Calculated with r2SCAN in GPAW, the band gap, density and volume per atom of 10 crystals of space group Cm are listed here. The mean atomic masses are fixed by the formulas and were not calculated.

| crystal | band gap (eV) | density (g/cm³) | mean atomic mass (u) | volume per atom (Å³) |
|---|---|---|---|---|
| W2GeSn3 | 0.000 | 11.972 | 132.74 | 18.411 |
| W2Si3Ge | 0.000 | 10.466 | 87.43 | 13.871 |
| HfTiV2Si8 | 0.000 | 5.396 | 46.08 | 14.180 |
| Hf2Sn2SeS7 | 0.600 | 5.196 | 74.82 | 23.912 |
| LiSbSe2 | 0.352 | 4.889 | 71.66 | 24.337 |
| Si6GeSn2C3 | 0.000 | 4.082 | 42.88 | 17.445 |
| Si7Sn2C | 0.000 | 3.669 | 44.60 | 20.188 |
| ScAl2B5N8 | 2.817 | 3.485 | 16.56 | 7.893 |
| Li2AsPS6 | 1.746 | 2.400 | 31.21 | 21.601 |
| Na4Mg4SbP3 | 0.657 | 2.101 | 33.66 | 26.599 |

- For the 4 crystals that contain silicon, the band gap averages 0.000 eV. The remaining crystals average 1.029 eV.
- Broadly, band gap falls as density rises.
- An exception is Hf2Sn2SeS7. Its density, 5.196 g/cm³, is higher than that of Si7Sn2C, 3.669 g/cm³, but its band gap, 0.600 eV, is larger than the 0.000 eV of Si7Sn2C.